Films with (100) faces that contain oxygen: minimum direct gap and ionisation energy

We calculated the minimum direct gap and ionisation energy of 9 films with (100) faces that contain oxygen with PBE, using CP2K 2026.2. The values are collected below.

```json
[
  {"crystal": "CaHfTeO2(100)", "crystal structure": "I4mm", "film": "3.8 Å", "minimum direct gap (eV)": 1.7, "ionisation energy (eV)": 4.40},
  {"crystal": "MgZnO2(100)", "crystal structure": "Pmn2_1", "film": "8.3 Å", "minimum direct gap (eV)": 2.1, "ionisation energy (eV)": 5.81},
  {"crystal": "LaTaO4(100)", "crystal structure": "I-4m2", "film": "4.0 Å", "minimum direct gap (eV)": 4.4, "ionisation energy (eV)": 6.49},
  {"crystal": "TaNbO5(100)", "crystal structure": "Pmn2_1", "film": "7.7 Å", "minimum direct gap (eV)": 3.0, "ionisation energy (eV)": 6.51},
  {"crystal": "HfTiO4(100)", "crystal structure": "I-4m2", "film": "5.9 Å", "minimum direct gap (eV)": 2.7, "ionisation energy (eV)": 6.69},
  {"crystal": "AlGaO3(100)", "crystal structure": "C2/m", "film": "11.8 Å", "minimum direct gap (eV)": 2.9, "ionisation energy (eV)": 6.85},
  {"crystal": "ZrO2(100)", "crystal structure": "P4_2/mnm", "film": "12.3 Å", "minimum direct gap (eV)": 3.6, "ionisation energy (eV)": 7.66},
  {"crystal": "TiO2(100)", "crystal structure": "P4_2/mnm", "film": "6.9 Å", "minimum direct gap (eV)": 2.0, "ionisation energy (eV)": 7.81},
  {"crystal": "AlGaTeO6(100)", "crystal structure": "P-42_1m", "film": "9.1 Å", "minimum direct gap (eV)": 1.0, "ionisation energy (eV)": 8.01}
]
```

The minimum direct gap and the ionisation energy show no clear relation in this table. The largest minimum direct gap in the table belongs to LaTaO4(100) (4.4 eV), the smallest to AlGaTeO6(100) (1.0 eV).